### Calculated density, volume per atom and bulk modulus of crystals that contain tellurium

The table below gathers 16 crystals that contain tellurium and gives their density, volume per atom and bulk modulus, all calculated with SevenNet-l3i5 in SevenNet.

| crystal | density (g/cm³) | volume per atom (Å³) | bulk modulus (GPa) |
|---|---|---|---|
| MnCoTe2 (Pmma) | 8.773 | 17.5 | 130 |
| Mg6TeSe2S3 (P4/mmm) | 3.582 | 20.4 | 64 |
| Zn5TeS4 (I-4m2) | 4.401 | 22.0 | 64 |
| Zn4TeSeS2 (Cm) | 4.719 | 23.4 | 57 |
| Zn5Te2Se2S (R3m) | 5.061 | 25.3 | 52 |
| Sc2Ge3Te3Se3 (C2/m) | 5.467 | 25.6 | 44 |
| Th4As3PTe4 (I-42m) | 8.591 | 27.3 | 70 |
| Zn2Hg2TeSe2S (R3m) | 6.393 | 27.6 | 45 |
| Zn5Te4Se (I-4m2) | 5.372 | 28.3 | 48 |
| ZnCu2GeTe4 (Ama2) | 5.683 | 28.3 | 44 |
| SiTeS (I2_12_12_1) | 3.529 | 29.4 | 18 |
| Cd4TeSeS2 (Cm) | 5.073 | 29.5 | 46 |
| Cu2HgSnTe4 (Ama2) | 6.398 | 31.0 | 41 |
| ZnHg4Te4Se (I-4) | 7.096 | 34.1 | 37 |
| Mg2Cd3Te4Se (Cm) | 4.745 | 34.1 | 35 |
| SnPb3Te4 (Pm-3m) | 7.451 | 34.8 | 39 |

As a rule, crystals with a higher bulk modulus here have a smaller volume per atom, though the pattern is not without exceptions. The trend does not always hold. Zn5Te4Se has a higher bulk modulus than Sc2Ge3Te3Se3 (48 GPa against 44 GPa), yet its volume per atom is larger: 28.3 Å³ compared with 25.6 Å³. Another counterexample comes from Th4As3PTe4 and Zn4TeSeS2. Although Th4As3PTe4 has a higher bulk modulus (70 GPa versus 57 GPa), its volume per atom is larger than that of Zn4TeSeS2, at 27.3 Å³ against 23.4 Å³. At one end of the range stands MnCoTe2, whose bulk modulus of 130 GPa is the highest here. At the other end is SiTeS, with 18 GPa.